SevenNet 0.13.0 calculations with SevenNet-l3i5 give the density, elastic constant C44, Young's modulus and elastic constant C12 of the 9 crystals that contain carbon listed here.

| crystal | density (g/cm³) | C44 (GPa) | Young's modulus (GPa) | C12 (GPa) |
|---|---|---|---|---|
| HfNbC2 (P-3m1) | 9.8 | 98 | 352.2 | 136.26 |
| Nb2BC (R-3m) | 7.3 | 241 | 400.4 | 175.59 |
| NbAlWC (P-6m2) | 9.2 | 71 | 178.4 | 115.59 |
| HfNbCN (P4/mmm) | 10.7 | 106 | 351.9 | 249.79 |
| Zr4TaV3C4N4 (P3m1) | 7.3 | 59 | 233.8 | 163.62 |
| Sc3CdC (Pm-3m) | 4.5 | 37 | 117.2 | 48.96 |
| GeSn2C (P-4m2) | 6.0 | 20 | 41.4 | 65.11 |
| Nb5C2N3 (R-3m) | 7.8 | 131 | 287.9 | 189.65 |
| GePb2C (P-4m2) | 8.0 | 15 | 37.4 | 36.02 |

Nb2BC has the highest elastic constant C44 (241 GPa), GePb2C the lowest (15 GPa). A higher elastic constant C44 tends to go with a higher Young's modulus.

Nb5C2N3 and HfNbC2 run against this trend. The elastic constant C44 of Nb5C2N3 is higher (131 GPa against 98 GPa), but its Young's modulus is lower (287.9 GPa against 352.2 GPa). Averaged over the 5 crystals that contain niobium, the elastic constant C44 is 129 GPa. The remaining crystals average 33 GPa.

Such calculations do not show whether all of these crystals can be made, and some exist only on paper.